**Distance to the site's neighbours, change in volume per atom and substitution energy of point defects in crystals that contain silicon**

This section reports calculated distance to the site's neighbours, change in volume per atom and substitution energy for 13 point defects in crystals that contain silicon. All values come from PET-MAD-S 1.6 calculations carried out in UPET.

| crystal | crystal structure | defect | mean distance to neighbours (Å) | change in volume (%) | substitution energy (eV) |
|---|---|---|---|---|---|
| Si2GeC | P3m1 | N-doped, cell of 36 atoms | 2.0646 | 0.50 | 0.34 |
| MoSi2C3 | P3m1 | P-doped, cell of 48 atoms | 2.3017 | 1.76 | −0.39 |
| Si4GeC2 | R3m | As-doped, cell of 42 atoms | 2.3091 | 0.39 | −0.04 |
| Si7Ge3 | C2 | P-doped, cell of 30 atoms | 2.3412 | −1.06 | 0.05 |
| YNi2Si2 | I4/mmm | Al-doped, cell of 25 atoms | 2.3854 | 0.99 | 0.75 |
| ZnCu2SiTe4 | I-42m | Sb-doped, cell of 32 atoms | 2.5474 | −0.18 | 0.85 |
| Si15Ge | Cm | In-doped, cell of 48 atoms | 2.5728 | 1.37 | 0.76 |
| Cu2HgSiSe4 | I-4 | In-doped, cell of 32 atoms | 2.5862 | 2.09 | −0.44 |
| NiPt5SiGe3 | Amm2 | Sn-doped, cell of 30 atoms | 2.6710 | 1.45 | 0.23 |
| Si7C | P-43m | F-doped, cell of 32 atoms | 2.7684 | 5.31 | −2.15 |
| Ti4Si3Ge | Fmmm | Zr-doped, cell of 32 atoms | 2.8505 | 1.52 | 0.17 |
| YIr2Si2 | P4/nmm | Hf-doped, cell of 30 atoms | 3.1308 | −1.12 | 1.18 |
| BaPtSi3 | I4mm | Rb-doped, cell of 25 atoms | 3.3727 | −0.24 | 2.30 |

At 2.30 eV, the substitution energy of Rb-doped BaPtSi3 exceeds that of every other entry, and at −2.15 eV, the substitution energy of F-doped Si7C is below all the rest. The change in volume per atom and the substitution energy broadly move in opposite directions: entries whose change in volume per atom is larger mostly have a substitution energy that is lower. One departure from the trend involves In-doped Si15Ge and P-doped Si7Ge3. The change in volume per atom is 1.37 % for In-doped Si15Ge and −1.06 % for P-doped Si7Ge3, whereas the substitution energy is 0.76 eV and 0.05 eV respectively, so the substitution energy of In-doped Si15Ge is higher despite its larger change in volume per atom. Each defect is neutral, and the energies given correspond to exchange of atoms with the pure elements.